Birefringence, lattice parameter a, refractive index and band gap, calculated for crystals of space group R-3c

Using r2SCAN+D3(BJ)-ATM in the unnamed code, the birefringence, lattice parameter a, refractive index and band gap were calculated for 8 crystals of space group R-3c, and the results are tabulated below.

```
crystal  birefringence, extraordinary less ordinary index   a (Å)  long-wavelength refractive index  band gap (eV)
CaCO3                                              -0.172  4.9962                              1.62          5.814
MgCO3                                              -0.177  4.6279                              1.63          5.833
ZnCO3                                              -0.226  4.6460                              1.80          4.421
TaAgO3                                             -0.004  5.5105                              2.44          2.298
YAlO3                                              -0.046  5.2500                              1.99          5.680
Y2O3                                               -0.053  5.7756                              1.97          5.057
LuGaO3                                             -0.069  5.3792                              2.06          4.713
Al2O3                                              -0.009  4.7499                              1.75          7.212
```

- Values of lattice parameter a range from 4.6279 Å for MgCO3 to 5.7756 Å for Y2O3.
- The refractive index and the lattice parameter a broadly move together: crystals with a higher refractive index generally have a larger lattice parameter a.
- Compare ZnCO3 with CaCO3: the refractive index is 1.80 against 1.62, so higher for ZnCO3, while the lattice parameter a of ZnCO3 is smaller, 4.6460 Å against 4.9962 Å.
- Another exception is LuGaO3. Although it has a higher refractive index than Y2O3 (2.06 compared with 1.97), its lattice parameter a of 5.3792 Å is smaller than the 5.7756 Å found for Y2O3.
- Crystals that contain carbon (3 in the table) average 4.7567 Å in lattice parameter a, and the rest 5.3330 Å.